## A table of crystals of space group Cmcm and their mean nearest-neighbour distance, minimum optical phonon frequency and maximum zone-centre phonon frequency without LO shift

We calculated the mean nearest-neighbour distance, minimum optical phonon frequency and maximum zone-centre phonon frequency without LO shift of 16 crystals of space group Cmcm. The method was PET-MAD-S 1.6, and the program was UPET 0.3.1. The results fill the table below. No calculation went into the mean atomic mass. The formula determines it.

| crystal | mean nearest-neighbour distance (Å) | min. optical phonon at Γ (cm⁻¹) | mean atomic mass (u) | max. phonon at Γ, no LO shift (cm⁻¹) |
|---|---|---|---|---|
| NaBCl4 | 2.04 | 10.73 | 29.27 | 684 |
| Na2AuP | 2.68 | 55.90 | 68.48 | 345 |
| CsKCl2 | 3.16 | 29.86 | 60.73 | 193 |
| BiSbO4 | 2.02 | -135.04 | 65.79 | 942 |
| Sr2AuP | 3.03 | -28.13 | 100.80 | 268 |
| NaY2CuS4 | 2.56 | 35.88 | 49.07 | 334 |
| MgZnHF3 | 1.85 | 90.51 | 24.61 | 1625 |
| Nb2MoN3 | 2.19 | 165.76 | 53.96 | 638 |
| NiB | 1.93 | 187.90 | 34.75 | 732 |
| RbY2CuS4 | 2.60 | 48.15 | 56.88 | 329 |
| Li2AgSb | 2.77 | 44.49 | 60.88 | 351 |
| CsY2CuS4 | 2.62 | 54.89 | 62.81 | 327 |
| CsNaCl2 | 2.91 | 36.94 | 56.70 | 216 |
| Ca2AuC | 2.66 | 53.59 | 72.28 | 437 |
| RbPbI3 | 3.32 | 21.45 | 134.67 | 109 |
| CsAu2Cl3 | 2.68 | -38.19 | 105.53 | 273 |

In most cases, the crystal with the larger mean nearest-neighbour distance has the lower maximum zone-centre phonon frequency without LO shift. Not every crystal fits. Li2AgSb has a larger mean nearest-neighbour distance than CsY2CuS4, 2.77 Å against 2.62 Å. Yet its maximum zone-centre phonon frequency without LO shift is higher, 351 cm⁻¹ against 327 cm⁻¹.

Ca2AuC and NaY2CuS4 also go against the trend. Ca2AuC has the larger mean nearest-neighbour distance, 2.66 Å against 2.56 Å. Yet its maximum zone-centre phonon frequency without LO shift is higher, at 437 cm⁻¹ against 334 cm⁻¹. The mean nearest-neighbour distance ranges from 1.85 Å for MgZnHF3 up to 3.32 Å for RbPbI3. The table lists phonon frequencies. Negative values are a common way to write imaginary frequencies. Where they appear, the structure is unstable in this form. Whether all of these crystals can be made is a separate question. These calculations do not answer it. Some of the crystals are known only on paper.